### Sheets that contain oxygen and their energy above the bulk, electron affinity, ionisation energy and minimum direct gap

This table covers 9 sheets that contain oxygen. For each, it gives the energy above the bulk, electron affinity, ionisation energy and minimum direct gap. We calculated them with r2SCAN+D3(BJ) in the unnamed plane-wave code.

```
crystal	form	energy above the bulk (J/m²)	electron affinity (eV)	ionisation energy (eV)	minimum direct gap (eV)
ZnH2O2	4 layers	0.7	0.95	3.95	3.043
AgNO2	single layer	0.6	5.06	6.46	2.083
WMoO4	3 layers	0.5	5.50	6.47	1.683
LiHO	2 layers	0.5	0.64	5.31	4.667
Au2SO4	2 layers	0.4	4.14	5.85	2.031
Sn2O3	single layer	0.3	3.21	5.62	2.437
MgMn2O8	2 layers	0.3	6.79	8.75	1.959
BiBrO	single layer	0.3	4.68	7.56	3.421
NbBr2O	2 layers	0.3	4.83	5.95	1.302
```

The ionisation energy and the electron affinity tend to rise together. A higher ionisation energy usually goes with a larger electron affinity. An exception is BiBrO. Its ionisation energy of 7.56 eV is higher than the 6.46 eV of AgNO2. Its electron affinity of 4.68 eV is smaller than the 5.06 eV of AgNO2. Of all crystals here, MgMn2O8 has the highest ionisation energy, with 8.75 eV. At the other end is ZnH2O2, with 3.95 eV.